The table lists formation energy and maximum atomic spin moment for 7 crystals of four elements, all calculated with r2SCAN+D3(BJ) in the unnamed code.

| crystal | structure | formation energy (eV/atom) | max. spin moment of an atom (μB) |
|---|---|---|---|
| Ca2AlRuO6 | Fm-3m | -2.6061 | 1.71 |
| Ba2AlRuO6 | Fm-3m | -2.5789 | 1.68 |
| ZrHfV2Se8 | C2/m | -1.1459 | 1.46 |
| VPtSe3S | P3m1 | -0.6575 | 1.44 |
| Sr3ZrRuO7 | I4mm | -2.8666 | 1.19 |
| GaInCuO4 | R3m | -1.5696 | 0.69 |
| NaTiWO4 | P3m1 | -2.2868 | 0.41 |

Plotted against the maximum atomic spin moment, the formation energy would show no clear pattern for these entries.